Listed here are 8 point defects in crystals that contain tellurium together with their change in volume per atom, density of states near the Fermi level and distance to the site's neighbours. The calculations used r2SCAN as implemented in VASP 6.6.1.

| crystal | crystal structure | defect | change in volume (%) | DOS within 0.4 eV of the Fermi level (states/eV per atom) | mean distance to neighbours (Å) |
|---|---|---|---|---|---|
| Lu8Te | P-62m | W-doped, cell of 27 atoms | -2.62 | 0.858 | 3.427 |
| ZrTe | WC type | Se-doped, cell of 36 atoms | -0.91 | 0.222 | 2.843 |
| ScTe | P6_3/mmc | 6.25% Zr | -0.14 | 0.664 | 2.960 |
| ReMoTe2S2 | Imm2 | 25% P | 0.01 | 0.509 | 2.364 |
| PdTe2 | CdI2 type | Br-doped, cell of 27 atoms | 0.60 | 0.453 | 2.779 |
| CuBiTeO | P4/nmm | 12.5% N | 1.49 | 0.151 | 2.278 |
| HfTeO | P3m1 | 16.7% N | 1.68 | 0.125 | 2.088 |
| InTe | rock salt | I-doped, cell of 32 atoms | 1.70 | 0.450 | 3.252 |

Crystals with a higher density of states near the Fermi level mostly have a larger distance to the site's neighbours as well. ReMoTe2S2 with 25% P and Se-doped ZrTe go against this: ReMoTe2S2 with 25% P has the higher density of states near the Fermi level of the two (0.509 states/eV per atom against 0.222 states/eV per atom), yet its distance to the site's neighbours is smaller, 2.364 Å against 2.843 Å. At the top of the range in density of states near the Fermi level stands W-doped Lu8Te with 0.858 states/eV per atom. At the bottom stands HfTeO with 16.7% N with 0.125 states/eV per atom.